Films with (11-20) faces: ionisation energy and band gap

This page collects ionisation energy and band gap for 11 films with (11-20) faces. All values come from LDA calculations in VASP. The crystal structures used here are relaxed beforehand with PBE.

```
crystal            crystal structure                     film  ionisation energy (eV)  band gap (eV)
BeSe(11-20)                 wurtzite                   11.0 Å                   6.244            3.0
AlN(11-20)                  wurtzite                    7.8 Å                   5.953            2.7
LiGaSe2(11-20)                   R3m                    8.1 Å                   5.945            1.2
Al3GaInAs5(11-20)                R3m                    4.1 Å                   5.650            1.7
AlGaSbAs(11-20)                 P3m1                    4.2 Å                   5.602            1.6
Cs2RbTlI4(11-20)                   –  11 Å, Tl at the surface                   5.567            3.3
GaAs(11-20)                 wurtzite                   12.2 Å                   5.219            0.8
GaAlSb2(11-20)                   R3m                    4.4 Å                   5.193            1.1
GaIn2SbAs2(11-20)               P3m1                    8.8 Å                   4.999            0.7
Si(11-20)                        R-3         11.8 Å, H-capped                   4.678            0.6
SiGe(11-20)                    P-3m1         11.9 Å, H-capped                   4.586            0.8
```

In most cases, a higher ionisation energy goes together with a larger band gap. The tendency does not hold for LiGaSe2(11-20) and Cs2RbTlI4(11-20). With 5.945 eV against 5.567 eV, LiGaSe2(11-20) has the higher ionisation energy, yet its band gap (1.2 eV) is smaller than that of Cs2RbTlI4(11-20) (3.3 eV). The band gap ranges from 0.6 eV for Si(11-20) to 3.3 eV for Cs2RbTlI4(11-20). Averaging the band gap gives 1.2 eV over the 6 crystals that contain gallium and 2.1 eV over the others.